Band gap, effective electron mass and formation energy of crystals that contain selenium, calculated values

The following table reports calculated band gap, effective electron mass and formation energy for 15 crystals that contain selenium. The calculations were made with HSE06, and the unnamed code was used throughout. It should be understood that the mean atomic mass follows from the formula and is not a calculated result.

```
crystal       structure  band gap (eV)  mean atomic mass (u)  electron mass (mₑ)  formation energy (eV/atom)
YBiSeO2            Cmcm          2.271                 81.77               0.560                      −2.079
AgBSe2            I-42d          2.647                 69.16               0.352                      −0.151
Y4Cu4Se3SO4        I4mm          2.453                 58.92               0.285                      −2.185
Mg2Zn3SeS4        I-4m2          3.477                 45.20               0.214                      −1.165
CaMgGaAgSe4         I-4          2.409                 69.73               0.196                      −1.113
Cu2HgSiSeS3          Cm          1.464                 66.36               0.187                      −0.500
Cu2HgSiSe2S2       Fmm2          1.361                 72.23               0.167                      −0.470
KInSe2             R-3m          1.971                 77.97               0.162                      −0.967
Al3AgAs2Se2       P-4m2          2.059                 62.08               0.159                      −0.680
CaCu2Se2          P-3m1          1.827                 65.02               0.154                      −1.038
Zn2SeO            P-4m2          1.456                 56.43               0.150                      −1.062
Cu2HgSiSe3S          Cm          1.145                 78.09               0.138                      −0.447
Zn3Hg2SeS4        I-4m2          1.250                 80.45               0.136                      −0.669
In2Cu2TeSeS2         P1          0.463                 78.43               0.102                      −0.522
Ga4GeSb2Se        I-42m          0.633                 84.25               0.043                      −0.275
```

Crystals with a larger band gap tend, on the whole, to have a larger effective electron mass as well. An exception is found in Mg2Zn3SeS4 and YBiSeO2. The band gap of Mg2Zn3SeS4 is larger (3.477 eV against 2.271 eV), but its effective electron mass, at 0.214 mₑ, is smaller than that of YBiSeO2, at 0.560 mₑ.

Averaged over the 3 crystals that contain silver, the band gap amounts to 2.372 eV. For the others, the average is 1.648 eV. The band gap ranges from 0.463 eV for In2Cu2TeSeS2 to 3.477 eV for Mg2Zn3SeS4.